Calculated density and lattice parameter a of crystals of space group I4/m

The density and lattice parameter a of 7 crystals of space group I4/m were calculated with GPAW 26.7.0 at the LDA level and are collected in the table.

```
crystal    density (g/cm³)  a (Å)
ScAu4                 16.3   6.50
ScAg4                  9.6   6.44
Sr2TaGaO6              7.3   5.50
Sr2ZnWO6               7.3   5.48
Ca2TaGaO6              6.3   5.37
Ca2TiSnO6              5.0   5.39
Mg4Sc                  2.2   6.83
```

The density and the lattice parameter a do not appear to be related here in any clear way. Of these crystals, Mg4Sc has the largest lattice parameter a, at 6.83 Å, whilst Ca2TaGaO6 has the smallest lattice parameter a, at 5.37 Å.